Each row gives the calculated elastic constant C44, transverse speed of sound, elastic constant C33 and longitudinal speed of sound for one of 10 crystals that contain phosphorus. The calculations used PBEsol, run in VASP.

<table>
<tr><th>crystal</th><th>C44 (GPa)</th><th>transverse speed of sound (km/s)</th><th>C33 (GPa)</th><th>longitudinal speed of sound (km/s)</th></tr>
<tr><td>CaPb2P2 (P-3m1)</td><td>13.62</td><td>1.7</td><td>42.5</td><td>3.06</td></tr>
<tr><td>CsMg4As2P (P4/mmm)</td><td>12.45</td><td>2.5</td><td>41.4</td><td>4.15</td></tr>
<tr><td>AlInSbP (P-4m2)</td><td>36.76</td><td>2.6</td><td>85.4</td><td>4.68</td></tr>
<tr><td>Ga2CuPSe2 (I-4m2)</td><td>47.12</td><td>2.6</td><td>107.9</td><td>4.89</td></tr>
<tr><td>YZnAgP2 (P3m1)</td><td>28.60</td><td>2.7</td><td>156.3</td><td>5.12</td></tr>
<tr><td>GaIn2P3 (I-4m2)</td><td>48.12</td><td>2.8</td><td>105.9</td><td>5.12</td></tr>
<tr><td>AlGa3SbP3 (R3m)</td><td>38.71</td><td>3.2</td><td>146.7</td><td>5.60</td></tr>
<tr><td>LiRuP (P-62m)</td><td>87.86</td><td>3.5</td><td>145.0</td><td>6.45</td></tr>
<tr><td>Ga2InB2P5 (I-4m2)</td><td>76.34</td><td>3.9</td><td>195.3</td><td>6.72</td></tr>
<tr><td>CaMg2PN (P4/mmm)</td><td>59.21</td><td>5.1</td><td>179.0</td><td>8.12</td></tr>
</table>

LiRuP shows the highest elastic constant C44 of the set, 87.86 GPa, and CsMg4As2P the lowest, 12.45 GPa. A higher transverse speed of sound generally goes with a higher elastic constant C44. The trend does not hold for CaMg2PN against LiRuP. Although CaMg2PN has a higher transverse speed of sound, 5.1 km/s compared with 3.5 km/s, its elastic constant C44 of 59.21 GPa is lower than the 87.86 GPa of LiRuP.